A table of density of states near the Fermi level and Fermi velocity for crystals that contain platinum

We calculated the density of states near the Fermi level and Fermi velocity of 8 crystals that contain platinum with PBE, using SIESTA, and collected the results in the table below. The structures come from an earlier relaxation with PBEsol. The mean atomic mass is set by the formula alone, not by the calculations.

| crystal | mean atomic mass (u) | DOS within 0.2 eV of the Fermi level (states/eV per atom) | mean Fermi velocity (×10⁵ m/s) |
|---|---|---|---|
| NaInPtPb (F-43m) | 135.02 | 0.34 | 8.810 |
| Cu2Pt (Immm) | 107.39 | 0.40 | 6.690 |
| NiPtW (Imm2) | 145.87 | 0.58 | 4.586 |
| LiTiPt2 (Heusler) | 111.24 | 0.64 | 4.997 |
| FeCoPt (P3m1) | 103.29 | 1.14 | 2.779 |
| CoNiPt2 (I-4m2) | 126.95 | 1.14 | 3.002 |
| CoCuPt (half-Heusler) | 105.85 | 1.22 | 2.232 |
| Ni2PtRu (R-3m) | 103.38 | 1.36 | 3.161 |

Where the density of states near the Fermi level is higher, the Fermi velocity is usually lower. Ni2PtRu and FeCoPt go against this. Ni2PtRu has the higher density of states near the Fermi level (1.36 states/eV per atom against 1.14 states/eV per atom), yet its Fermi velocity is higher (3.161 ×10⁵ m/s against 2.779 ×10⁵ m/s). By Fermi velocity, NaInPtPb comes out on top with 8.810 ×10⁵ m/s and CoCuPt at the bottom with 2.232 ×10⁵ m/s. Crystals that contain cobalt (3 of them) average 2.671 ×10⁵ m/s in Fermi velocity, against 5.649 ×10⁵ m/s for the remainder.